Crystals of three elements: calculated band gap and effective electron mass

For this part of the work we calculated the band gap and effective electron mass of 7 crystals of three elements, using optB88-vdW as implemented in SIESTA, and the results are collected in the table below. All calculations start from structures that had previously been relaxed with r2SCAN.

| crystal | structure | band gap (eV) | electron mass (mₑ) |
|---|---|---|---|
| HfSn3O8 | P-42m | 1.83 | 0.24 |
| GaAlSb2 | R3m | 0.37 | 0.03 |
| HfGe3O8 | P-42m | 1.75 | 0.30 |
| ZnCdTe2 | Cm | 0.85 | 0.07 |
| TiSn3O8 | P3m1 | 2.14 | 0.47 |
| ZrHfO4 | I4_1/a | 4.23 | 0.85 |
| MgHfO3 | P4mm | 2.21 | 0.40 |

The largest band gap in the table belongs to ZrHfO4 (4.23 eV), and the smallest to GaAlSb2 (0.37 eV). Looking across the table, the effective electron mass and the band gap mostly move together, so that a larger effective electron mass usually comes with a larger band gap. The comparison between HfGe3O8 and HfSn3O8 runs the other way. Although the effective electron mass of HfGe3O8 is larger, at 0.30 mₑ against 0.24 mₑ, its band gap is smaller, at 1.75 eV against 1.83 eV. On average, the band gap is 2.50 eV among the 4 crystals that contain hafnium, compared with 1.12 eV among the rest of the table.